## Point defects in crystals that contain silicon: maximum gap near the Fermi level and distance to the site's neighbours

The table lists maximum gap near the Fermi level and distance to the site's neighbours for 8 point defects in crystals that contain silicon, calculated with PBEsol in VASP.

```
crystal   crystal structure                      defect  max. gap near the Fermi level (eV)  mean distance to neighbours (Å)
SiO2                 rutile                     6.25% F                                4.22                           1.9692
Si2GeN4                  Pm                     4.17% C                                2.80                           1.8331
Si3Ge3N8                P-6  In-doped, cell of 28 atoms                                2.73                           2.0332
Hf3Si3N8                 C2  In-doped, cell of 28 atoms                                2.04                           2.2058
TiSiN2O                  Cm                       25% F                                2.02                           1.9326
SiC                     R3m                    6.67% Al                                1.80                           1.9853
SrCaSi                 Pnma                    12.5% As                                0.36                           3.2759
Si4Ge5Sn                 Cm  Al-doped, cell of 30 atoms                                0.23                           2.4590
```

Among these crystals, SrCaSi with 12.5% As has the largest distance to the site's neighbours, 3.2759 Å, and Si2GeN4 with 4.17% C has the smallest, 1.8331 Å. Crystals with a larger distance to the site's neighbours tend to have a smaller maximum gap near the Fermi level, though not in every case.

A departure from this pattern is seen for In-doped Si3Ge3N8 and TiSiN2O with 25% F. Their distances to the site's neighbours are 2.0332 Å and 1.9326 Å, so In-doped Si3Ge3N8 has the larger distance to the site's neighbours, but the maximum gaps near the Fermi level are 2.73 eV and 2.02 eV, so the maximum gap near the Fermi level of In-doped Si3Ge3N8 is larger. The same kind of deviation appears for In-doped Hf3Si3N8 and SiC with 6.67% Al. With 2.2058 Å, In-doped Hf3Si3N8 has the larger distance to the site's neighbours of the two (against 1.9853 Å for SiC with 6.67% Al), and yet its maximum gap near the Fermi level of 2.04 eV is larger than the value of 1.80 eV for SiC with 6.67% Al. With distances to the site's neighbours of 1.9692 Å and 1.9853 Å, SiO2 with 6.25% F and SiC with 6.67% Al are almost alike in this respect, but the maximum gap near the Fermi level is 4.22 eV for SiO2 with 6.25% F and 1.80 eV for SiC with 6.67% Al. Of the crystals in the table, 4 contain nitrogen. Their mean distance to the site's neighbours is 2.0012 Å, against 2.4224 Å for the others.